# Calculated mean nearest-neighbour distance, density and formation energy for crystals that contain germanium

The following table gives mean nearest-neighbour distance, density and formation energy for 11 crystals that contain germanium, as calculated by the unnamed code at the r2SCAN level. The column for mean atomic mass is computed from the formula alone.

```
crystal            mean nearest-neighbour distance (Å)  mean atomic mass (u)  density (g/cm³)  formation energy (eV/atom)
Si7GeC8 (R3m)                                   1.8904                 22.83              3.6                       −0.26
SiGeO4 (P-3m1)                                  1.6460                 27.45              2.4                       −2.28
MgGeO3 (Cmcm)                                   1.9288                 28.99              5.3                       −2.21
GeSnO4 (Imm2)                                   1.9248                 42.56              6.6                       −1.79
GeSn3O8 (I-42m)                                 1.9257                 46.40              7.1                       −1.71
CaCo2Ge2 (I4/mmm)                               2.4675                 60.64              6.3                       −0.41
Ga2GeS (I-42d)                                  2.4195                 61.03              4.6                       −0.39
Cu2GePbS4 (I-4)                                 2.3518                 66.90              5.1                       −0.38
ZrNbGe4 (F222)                                  2.6786                 79.11              7.7                       −0.42
Ni2Ir2SiGe (P4mm)                               2.3499                100.42             13.1                       −0.31
Ir3Ge (I4/mcm)                                  2.5190                162.32             18.9                       −0.09
```

Mean atomic mass and density tend to rise together across the table. One exception: mean atomic mass is 61.03 u for Ga2GeS and 42.56 u for GeSnO4, while density is 4.6 g/cm³ for Ga2GeS and 6.6 g/cm³ for GeSnO4, so the density of Ga2GeS is lower despite its higher mean atomic mass. Ga2GeS is less dense than GeSnO4 even though its atoms are heavier. The reason is that they take up more room: 22.1 Å³ per atom against 10.7 Å³. The largest value of density belongs to Ir3Ge (18.9 g/cm³), the smallest to SiGeO4 (2.4 g/cm³).